The volume per atom and density of crystals of space group Cm from calculation

For 14 crystals of space group Cm, the table gives the volume per atom and density as calculated with WC in SIESTA 5.4.2. The mean atomic mass follows from the formula and is not a calculated result.

\begin{tabular}{lrrr}
\hline
crystal & volume per atom (Å³) & density (g/cm³) & mean atomic mass (u) \\
\hline
GaCd2CuTe4 & 31.1 & 5.79 & 109 \\
GaCd2CuSe4 & 25.5 & 5.50 & 84 \\
AlNiAg3 & 15.4 & 8.80 & 82 \\
Al2Ga3Sb3N2 & 20.2 & 5.41 & 66 \\
Si5Ge6Pb & 23.2 & 4.68 & 65 \\
Mg3CdSe4 & 27.3 & 3.81 & 63 \\
GaCd2CuS4 & 21.8 & 4.63 & 61 \\
Al5Sb2As2P & 25.0 & 3.72 & 56 \\
ZnCdO2 & 13.7 & 6.37 & 52 \\
Zr2HfNbO8 & 13.9 & 5.80 & 48 \\
Zn3CdO4 & 12.8 & 6.03 & 47 \\
La2SiGeO7 & 15.1 & 4.91 & 45 \\
Zr2HfSiO8 & 12.8 & 5.59 & 43 \\
YAl2InO6 & 11.3 & 5.19 & 35 \\
\hline
\end{tabular}

Of all entries, GaCd2CuTe4 has the largest volume per atom and YAl2InO6 the smallest volume per atom, with 31.1 Å³ and 11.3 Å³. A higher mean atomic mass mostly goes with a larger volume per atom. Compared with Al5Sb2As2P, AlNiAg3 has the higher mean atomic mass (82 u against 56 u), yet its volume per atom is smaller, at 15.4 Å³ against 25.0 Å³. For the 6 crystals that contain oxygen, the mean volume per atom is 13.3 Å³, compared with 23.7 Å³ for the rest. Going down the group in GaCd2CuS4 21.8 Å³, GaCd2CuSe4 25.5 Å³, GaCd2CuTe4 31.1 Å³, with only one element replaced, the volume per atom increases throughout.